**Defect formation energy and outward shift of the neighbours calculated for point defects in crystals that contain cadmium**

For this part of the report, 13 point defects in crystals that contain cadmium were calculated with PET-OMAD-S in UPET, and their defect formation energy and outward shift of the neighbours are given in the table.

<table>
<tr><th>crystal</th><th>crystal structure</th><th>defect</th><th>defect formation energy (eV)</th><th>mean outward shift of neighbours (Å)</th></tr>
<tr><td>CdHgSeS</td><td>R3m</td><td>Hg-on-S antisite, cell of 28 atoms</td><td>2.581</td><td>0.343</td></tr>
<tr><td>MgCdHgTe3</td><td>Imm2</td><td>Te vacancy (next to 2 Cd and 2 Mg), cell of 29 atoms</td><td>2.620</td><td>-0.203</td></tr>
<tr><td>CdRh2Sn</td><td>Heusler</td><td>Sn vacancy, cell of 31 atoms</td><td>2.492</td><td>0.083</td></tr>
<tr><td>MgZnCd2O4</td><td>Pm</td><td>Zn-on-Cd antisite (site 1 of 2), cell of 32 atoms</td><td>-0.851</td><td>-0.182</td></tr>
<tr><td>Mg4ZnCdAs4</td><td>P1</td><td>As vacancy (next to 1 Cd, 4 Mg and 2 Zn), cell of 29 atoms</td><td>1.952</td><td>-0.039</td></tr>
<tr><td>In2CdSnO4</td><td>Pmm2</td><td>In-on-Sn antisite, cell of 32 atoms</td><td>0.046</td><td>0.065</td></tr>
<tr><td>Cd4HgS5</td><td>R3m</td><td>S vacancy (site 2 of 5), cell of 29 atoms</td><td>1.552</td><td>-0.104</td></tr>
<tr><td>BaCdSnH2</td><td>P3m1</td><td>Sn vacancy, cell of 39 atoms</td><td>2.174</td><td>0.629</td></tr>
<tr><td>MgCdS2</td><td>P3m1</td><td>S vacancy (next to 1 Cd and 3 Mg), cell of 35 atoms</td><td>3.501</td><td>-0.258</td></tr>
<tr><td>SrCd2Sb2</td><td>P-3m1</td><td>Cd-on-Sb antisite, cell of 30 atoms</td><td>1.843</td><td>0.012</td></tr>
<tr><td>MgCdAg2</td><td>Heusler</td><td>Cd-on-Mg antisite, cell of 32 atoms</td><td>0.466</td><td>0.013</td></tr>
<tr><td>MgZnCdO3</td><td>P3m1</td><td>Cd-on-Mg antisite, cell of 24 atoms</td><td>3.924</td><td>0.113</td></tr>
<tr><td>Cd4Se3S</td><td>Pm-3m</td><td>Se vacancy, cell of 31 atoms</td><td>1.849</td><td>0.064</td></tr>
</table>

No clear relation between outward shift of the neighbours and defect formation energy could be seen in this table. The defects were neutral, and their energies were taken for atoms exchanged with the pure elements.